This table covers 6 point defects in crystals that contain boron. Their maximum atomic spin moment, defect formation energy and density of states near the Fermi level were calculated with PBE using GPAW.

| crystal | crystal structure | defect | max. spin moment of an atom (μB) | defect formation energy (eV) | DOS within 0.4 eV of the Fermi level (states/eV per atom) |
|---|---|---|---|---|---|
| Mg3FeB8 | Cmmm | Mg vacancy (site 2 of 2), cell of 23 atoms | 1.52 | 2.03 | 0.341 |
| VMnB4 | Pmmm | Mn vacancy, cell of 23 atoms | 2.02 | 1.03 | 0.408 |
| TiFeB2 | Pmn2_1 | Fe-on-Ti antisite, cell of 32 atoms | 1.87 | 1.37 | 0.570 |
| AlFe2B2 | Cmmm | Al-on-Fe antisite, cell of 25 atoms | 1.31 | 2.13 | 0.397 |
| Fe2Co21B6 | Fm-3m | B vacancy, cell of 28 atoms | 2.81 | 1.77 | 1.104 |
| MnB2 | P6/mmm | C interstitial, cell of 25 atoms | 1.91 | 5.25 | 0.430 |

A higher density of states near the Fermi level goes, on the whole, with a larger maximum atomic spin moment. Against the trend, the Fe-on-Ti antisite in TiFeB2 combines a higher density of states near the Fermi level than the Mn vacancy in VMnB4 (0.570 states/eV per atom versus 0.408 states/eV per atom) with a smaller maximum atomic spin moment (1.87 μB versus 2.02 μB). The maximum atomic spin moment ranges from 1.31 μB for the Al-on-Fe antisite in AlFe2B2 to 2.81 μB for the B vacancy in Fe2Co21B6. The defects are neutral, and their energies are for atoms exchanged with the pure elements.